For 11 crystals that contain ruthenium, the densities of states near the Fermi level were obtained from PBE calculations carried out in CP2K 2026.2, and the results are compiled below. The crystal structures were not relaxed in these calculations but taken from a prior relaxation with PBEsol. The mean atomic mass is not a calculated result but follows directly from the chemical formula.

```
crystal     structure  mean atomic mass (u)  DOS within 0.2 eV of the Fermi level (states/eV per atom)
NiRh2Ru          P3m1                 91.40                                                      1.422
NiRu2            C2/m                 86.94                                                      1.184
Al4NiIr2Ru       R-3m                 81.52                                                      0.461
Ru2P            P-62m                 77.70                                                      0.898
Ni2CuRu2         C2/m                 76.61                                                      1.152
Ru6CN2           P312                 71.83                                                      0.931
Sc4ZnGa2Ru       R-3m                 60.72                                                      0.475
Sr2HfRuO6        C2/m                 55.08                                                      0.262
Zr3RuN4        I4/mmm                 53.85                                                      0.382
La2TiRuO6      P4/mmm                 52.28                                                      0.282
CrRuB8           P2/m                 23.95                                                      0.288
```

- In most cases, the density of states near the Fermi level is higher where the mean atomic mass is higher.
- One counterexample is found in Al4NiIr2Ru, whose mean atomic mass is higher than that of Ru6CN2 (81.52 u against 71.83 u) while its density of states near the Fermi level is lower (0.461 states/eV per atom against 0.931 states/eV per atom).
- The upper end of the density of states near the Fermi level range is occupied by NiRh2Ru (1.422 states/eV per atom) and the lower end by Sr2HfRuO6 (0.262 states/eV per atom).